Band gap, ionisation energy and electron affinity of single layers that contain oxygen

All values in the following table come from r2SCAN+rVV10 calculations in VASP 6.6.1 and give the band gap, ionisation energy and electron affinity of 7 single layers that contain oxygen. Structure relaxation was done separately with PBE+D3(BJ) before the calculations shown here.

| crystal | band gap (eV) | ionisation energy (eV) | electron affinity (eV) |
|---|---|---|---|
| MnC2O6 | 2.045 | 8.9 | 6.8 |
| InBrO | 2.922 | 7.6 | 4.6 |
| Si2CO2 | 3.213 | 7.4 | 4.2 |
| SbBrO | 2.047 | 7.0 | 5.0 |
| As2O3 | 4.327 | 6.5 | 2.2 |
| AlHO2 | 5.013 | 6.0 | 1.0 |
| Mg4H2O5 | 3.289 | 3.9 | 0.6 |

Sorting the table by electron affinity shows the band gap mostly falling, so crystals with a larger electron affinity usually have a smaller band gap. One exception to this is As2O3, which has a larger electron affinity than Mg4H2O5 (2.2 eV against 0.6 eV), yet its band gap of 4.327 eV is larger than the 3.289 eV of Mg4H2O5. Of all the crystals in the table, AlHO2 has the largest band gap at 5.013 eV, while MnC2O6 has the smallest at 2.045 eV.